Point defects in crystals that contain tungsten: maximum shift of a host atom and defect formation energy

This table lists the maximum shift of a host atom and defect formation energy of 7 point defects in crystals that contain tungsten. The values were calculated with MACE-MPA-0 in MACE 0.3.16.

```
crystal,crystal structure,defect,max. shift of a host atom (Å),defect formation energy (eV)
Al8CuPtW2,P4/mmm,"Pt-on-Al antisite, cell of 24 atoms",0.32,-0.210
TiTa4Al18W,Cmmm,"Ta vacancy (site 2 of 2), cell of 47 atoms",0.21,1.849
W2MoS6,–,"W vacancy (site 1 of 2), sheet, cell of 26 atoms",0.10,4.434
WSi2,I4/mmm,"Si-on-W antisite, cell of 27 atoms",0.06,3.083
TaW2Mo2C5,P3m1,"H interstitial, cell of 41 atoms",0.04,0.438
WMo,Cmme,"W vacancy, −1.6% biaxial strain in the (001) plane, cell of 35 atoms",0.04,2.874
W2MoSi6,C222,"Mo-on-W antisite, cell of 36 atoms",0.01,-0.547
```

In this table, the defect formation energy and the maximum shift of a host atom are not clearly related. The defect formation energy ranges from -0.547 eV for the Mo-on-W antisite in W2MoSi6 to 4.434 eV for the W vacancy in W2MoS6.